Formation energy and volume per atom of crystals of space group Pmmn that contain antimony

For 10 crystals of space group Pmmn that contain antimony, the formation energy and volume per atom were calculated at the PBE level in VASP. The results are tabulated below.

```json
[
  {"crystal": "Sc3Ni6Bi2Sb3", "formation energy (eV/atom)": -0.401, "volume per atom (Å³)": 18.16},
  {"crystal": "GaSb", "formation energy (eV/atom)": 0.033, "volume per atom (Å³)": 24.21},
  {"crystal": "Tm2HfV2Sb6", "formation energy (eV/atom)": -0.483, "volume per atom (Å³)": 23.25},
  {"crystal": "K6NiBi3Sb2", "formation energy (eV/atom)": -0.324, "volume per atom (Å³)": 40.14},
  {"crystal": "InSb", "formation energy (eV/atom)": 0.002, "volume per atom (Å³)": 28.56},
  {"crystal": "Nd3Fe6Bi2Sb3", "formation energy (eV/atom)": -0.223, "volume per atom (Å³)": 21.24},
  {"crystal": "Ni3Sb", "formation energy (eV/atom)": -0.152, "volume per atom (Å³)": 12.98},
  {"crystal": "BSbN2", "formation energy (eV/atom)": 0.254, "volume per atom (Å³)": 12.16},
  {"crystal": "YV8Sb5", "formation energy (eV/atom)": -0.032, "volume per atom (Å³)": 18.72},
  {"crystal": "Y3Co6Sb5", "formation energy (eV/atom)": -0.467, "volume per atom (Å³)": 18.63}
]
```

Across these crystals, the volume per atom gave no useful indication of the formation energy.